# Data set on crystals that contain nitrogen: density, entropy at 298 K, Debye temperature and linear thermal expansion coefficient at 300 K

This section reports the density, entropy at 298 K, Debye temperature and linear thermal expansion coefficient at 300 K of 9 crystals that contain nitrogen. The values were calculated with UPET, using PET-OMAD-S.

| crystal | structure | density (g/cm³) | entropy at 298 K (J/(K·mol of atoms)) | elastic Debye temperature (K) | linear thermal expansion at 300 K (×10⁻⁶/K) |
|---|---|---|---|---|---|
| ScInN2 | I-42d | 5.26 | 20.40 | 388.70 | 3.2 |
| Al2GaN3 | P3m1 | 4.25 | 12.66 | 759.32 | 3.4 |
| Ga4P3N | P-43m | 4.55 | 24.60 | 444.88 | 4.8 |
| ZnGeN2 | R3m | 6.00 | 18.33 | 530.34 | 5.1 |
| ScZrN2 | P4/mmm | 5.97 | 15.94 | 774.63 | 6.1 |
| ScTiN2 | P4/mmm | 4.96 | 14.14 | 904.97 | 6.6 |
| HfTi2CN2 | I4/mmm | 8.40 | 17.61 | 675.41 | 6.9 |
| ScIn2N3 | P-3m1 | 7.25 | 21.78 | 536.95 | 10.7 |
| Al2PN | R-3m | 3.47 | 19.28 | 580.78 | 12.2 |

Of the crystals listed, HfTi2CN2 has the highest density, 8.40 g/cm³, and Al2PN has the lowest density, 3.47 g/cm³. When the linear thermal expansion coefficient at 300 K is compared with the density across the table, no systematic trend emerges.